Calculated net spin moment per atom and volume per atom for crystals of three elements

Table of net spin moment per atom and volume per atom, calculated with PBE+U in VASP, covering 14 crystals of three elements. Mean atomic mass comes straight from the formula, not from the calculations.

```
crystal     structure  mean atomic mass (u)  net moment per atom (μB)  volume per atom (Å³)
Eu3Au3Sb4       I-43d                   153                     0.000                  27.5
Eu2Ru5Ge9      I4/mmm                    91                     0.000                  17.1
VBi2O5         Cmc2_1                    69                     0.000                  16.0
Ti2NiO5          Cmcm                    29                     0.000                  11.6
MnTl2O4        spinel                    75                     0.000                  15.1
SrGd2Se4        I-42d                   103                     0.000                  25.8
Mn3TlF7          Imma                    46                     0.000                  15.2
Mn5FeO8            Cm                    33                     0.071                  11.6
MnCd6O8         Fm-3m                    57                     0.200                  13.9
GdNi9Sn4       I4/mcm                    83                     0.531                  15.2
CrGaO3            R3c                    34                     0.600                  10.2
La3Eu3Al22         Cm                    52                     0.754                  21.2
GdAgCl4          Pbcn                    68                     1.167                  28.2
EuRhSi           Pnma                    94                     2.376                  19.4
```

Range of volume per atom: from 10.2 Å³ for CrGaO3 up to 28.2 Å³ for GdAgCl4. On the whole, crystals with a larger volume per atom also have a higher mean atomic mass, though not without exception. La3Eu3Al22 goes against this: its volume per atom is larger than that of GdNi9Sn4 (21.2 Å³ against 15.2 Å³), yet its mean atomic mass of 52 u is lower than the 83 u of GdNi9Sn4. The same happens with GdAgCl4 against Eu2Ru5Ge9. GdAgCl4 shows the larger volume per atom, 28.2 Å³ to 17.1 Å³, while its mean atomic mass of 68 u is lower than the 91 u of Eu2Ru5Ge9. Averaged over the 6 crystals that contain oxygen, the volume per atom is 13.1 Å³. The remaining crystals average 21.2 Å³.